### Lattice parameter a, shear modulus, density of states near the Fermi level and elastic constant C44 of crystals of the Cu3Au type: calculated values

The table lists the lattice parameter a, shear modulus, density of states near the Fermi level and elastic constant C44 of 7 crystals of the Cu3Au type, which I calculated with AM05 in SIESTA 5.4.2.

```json
[
  {"crystal": "Ag3Au", "a (Å)": 4.0772, "shear modulus (GPa)": 36, "DOS within 0.2 eV of the Fermi level (states/eV per atom)": 0.30, "C44 (GPa)": 59.1},
  {"crystal": "NaPb3", "a (Å)": 4.8926, "shear modulus (GPa)": 11, "DOS within 0.2 eV of the Fermi level (states/eV per atom)": 0.51, "C44 (GPa)": 15.0},
  {"crystal": "Cu3Ag", "a (Å)": 3.7028, "shear modulus (GPa)": 52, "DOS within 0.2 eV of the Fermi level (states/eV per atom)": 0.28, "C44 (GPa)": 98.2},
  {"crystal": "Fe3Au", "a (Å)": 3.7099, "shear modulus (GPa)": 72, "DOS within 0.2 eV of the Fermi level (states/eV per atom)": 0.98, "C44 (GPa)": 115.8},
  {"crystal": "Ni3Au", "a (Å)": 3.6324, "shear modulus (GPa)": 77, "DOS within 0.2 eV of the Fermi level (states/eV per atom)": 1.73, "C44 (GPa)": 121.8},
  {"crystal": "NaCd3", "a (Å)": 4.4427, "shear modulus (GPa)": 15, "DOS within 0.2 eV of the Fermi level (states/eV per atom)": 0.35, "C44 (GPa)": 20.0},
  {"crystal": "Co3Au", "a (Å)": 3.6386, "shear modulus (GPa)": 94, "DOS within 0.2 eV of the Fermi level (states/eV per atom)": 1.14, "C44 (GPa)": 136.7}
]
```

Co3Au has the highest elastic constant C44 in the table (136.7 GPa), and NaPb3 has the lowest elastic constant C44 (15.0 GPa). Ranking the crystals by elastic constant C44 gives the same sequence as ranking them by shear modulus. The 4 crystals that contain gold have a mean elastic constant C44 of 108.3 GPa, the others one of 44.4 GPa.